For 16 crystals that contain calcium, band gap and formation energy were calculated with AM05 in SIESTA. The table sums up what came out.

<table>
<tr><th>crystal</th><th>band gap (eV)</th><th>formation energy (eV/atom)</th></tr>
<tr><td>BaCa3S4 (Pm-3m)</td><td>2.03</td><td>−2.114</td></tr>
<tr><td>CaTiO3 (cubic perovskite)</td><td>1.84</td><td>−3.301</td></tr>
<tr><td>CaTe (rock salt)</td><td>1.62</td><td>−1.678</td></tr>
<tr><td>Ca2SbBr (P-6m2)</td><td>1.51</td><td>−1.319</td></tr>
<tr><td>CaCu2S2 (I4/mmm)</td><td>1.02</td><td>−0.883</td></tr>
<tr><td>CaZn3O4 (Pm-3m)</td><td>0.89</td><td>−1.749</td></tr>
<tr><td>Cs4RbCa2As3 (I4/mmm)</td><td>0.36</td><td>−0.662</td></tr>
<tr><td>Cs5Ca2As3 (I4/mmm)</td><td>0.29</td><td>−0.676</td></tr>
<tr><td>Cs3Rb2Ca2As3 (Imm2)</td><td>0.29</td><td>−0.652</td></tr>
<tr><td>CaAl2Ge2 (P-3m1)</td><td>0.00</td><td>−0.384</td></tr>
<tr><td>CaBi2 (Cmcm)</td><td>0.00</td><td>−0.600</td></tr>
<tr><td>CaAg5 (P6/mmm)</td><td>0.00</td><td>−0.146</td></tr>
<tr><td>CaZnTe2 (P-31m)</td><td>0.00</td><td>−0.792</td></tr>
<tr><td>CsRb4Ca2As3 (I4/mmm)</td><td>0.00</td><td>−0.638</td></tr>
<tr><td>CaPb3 (Cu3Au type)</td><td>0.00</td><td>−0.363</td></tr>
<tr><td>Ca3SnO (Pm-3m)</td><td>0.00</td><td>−1.715</td></tr>
</table>

The formation energy is highest for CaAg5, at −0.146 eV/atom, and lowest for CaTiO3, at −3.301 eV/atom. In most cases a larger band gap goes along with a lower formation energy. Cs4RbCa2As3 goes against this: its band gap is larger than that of Ca3SnO (0.36 eV against 0.00 eV), yet its formation energy is higher (−0.662 eV/atom against −1.715 eV/atom). Averaged over the 3 crystals that contain oxygen, the formation energy is −2.255 eV/atom. The others average −0.839 eV/atom.

Keep in mind that these calculations cannot show whether all of these crystals can be made. Some of them exist only on paper.